# Calculated values of change in volume per atom and gap between filled and empty levels: vanadium-doped crystals

For each of the 11 vanadium-doped crystals below, the change in volume per atom and gap between filled and empty levels were calculated with PBE, using VASP.

| crystal | crystal structure | defect | change in volume (%) | gap between filled and empty levels (eV) |
|---|---|---|---|---|
| WMoO6 | P4mm | V-doped, −1.5% biaxial strain in the (001) plane, cell of 32 atoms | 0.84 | 0.000 |
| Ti2Pt2SiGe | R3m | V-doped, −0.8% biaxial strain in the (0001) plane, cell of 24 atoms | −0.23 | 0.000 |
| ZnWO4 | P2/c | V-doped, cell of 24 atoms | −1.75 | 0.000 |
| ZrSiC2 | P3m1 | V-doped, cell of 32 atoms | 0.19 | 0.000 |
| BaSnO3 | cubic perovskite | V-doped, cell of 40 atoms | −1.60 | 0.000 |
| SnO2 | P4_2/mnm | V-doped, cell of 24 atoms | −2.49 | 0.112 |
| Si2GeN4 | I-42d | V-doped, cell of 28 atoms | 0.67 | 0.142 |
| MgCdTe2 | R3m | V-doped, cell of 28 atoms | −1.04 | 0.272 |
| BaTiO3 | Cmm2 | V-doped, +3% biaxial strain in the (110) plane, cell of 30 atoms | −0.17 | 0.292 |
| Li4TiO4 | Cmcm | V-doped, cell of 36 atoms | −0.48 | 0.396 |
| TaSbO5 | Amm2 | V-doped, cell of 28 atoms | −1.81 | 1.100 |

Within this set, the change in volume per atom and the gap between filled and empty levels vary largely independently of each other.